# Table of Poisson's ratio, elastic constant C12 and mean nearest-neighbour distance for crystals that contain caesium

For 12 crystals that contain caesium I calculated the Poisson's ratio, elastic constant C12 and mean nearest-neighbour distance with AM05, using SIESTA, and collected the results below.

```
crystal    structure  Poisson's ratio  C12 (GPa)  mean nearest-neighbour distance (Å)
CsI        CsCl type            0.240          5                                 3.97
CsBr       CsCl type            0.250          6                                 3.73
CsCl       CsCl type            0.265          7                                 3.58
CsAu       CsCl type            0.224         10                                 3.64
Cs2CrF6        Fm-3m            0.358         11                                 2.13
Cs2PtF6        Fm-3m            0.305         11                                 2.23
CsK2P        Heusler            0.280         13                                 3.52
CsMg4As2P     P4/mmm            0.207         16                                 2.80
CsPbIF2       P4/mmm            0.327         31                                 2.86
CsLiCrO4       F-43m            0.401         33                                 1.93
CsLiMoO4       F-43m            0.387         34                                 2.03
CsLiWO4        F-43m            0.390         36                                 2.04
```

The highest Poisson's ratio belongs to CsLiCrO4 (0.401), the lowest to CsMg4As2P (0.207). Crystals with a larger mean nearest-neighbour distance mostly have a lower Poisson's ratio, though not in every case. Compare CsBr and CsMg4As2P: CsBr has a mean nearest-neighbour distance of 3.73 Å and CsMg4As2P one of 2.80 Å, so CsBr has the larger mean nearest-neighbour distance. Its Poisson's ratio is higher, though: 0.250 for CsBr, 0.207 for CsMg4As2P.